**Computed band gap and Young's modulus for crystals of space group P-6m2**

For 10 crystals of space group P-6m2, I ran LDA calculations in VASP and collected the band gap and Young's modulus in the table below.

\begin{tabular}{lrr}
\hline
crystal & band gap (eV) & Young's modulus (GPa) \\
\hline
TiNbC2 & 0.000 & 218.30 \\
HfNbN2 & 0.000 & 471.88 \\
WMo3N4 & 0.000 & 600.93 \\
Y4As2S3 & 0.000 & 86.30 \\
Cr3Ge2 & 0.000 & 188.58 \\
YAlN2 & 0.541 & 150.92 \\
MoTeSe & 0.574 & 93.21 \\
CsBa2PI2 & 0.955 & 31.60 \\
LaScO3 & 1.381 & 108.72 \\
Na3ICl2 & 2.275 & 26.04 \\
\hline
\end{tabular}

There is a tendency for the band gap to be smaller where the Young's modulus is higher. YAlN2 and Y4As2S3 go against this: the Young's modulus of YAlN2 is higher (150.92 GPa against 86.30 GPa), yet its band gap is larger (0.541 eV against 0.000 eV). Na3ICl2 sits at the low end with a Young's modulus of 26.04 GPa, and WMo3N4 at the high end with 600.93 GPa. The 3 crystals that contain nitrogen have a mean Young's modulus of 407.91 GPa, against 107.54 GPa for the rest. LDA band gaps are usually smaller than measured values.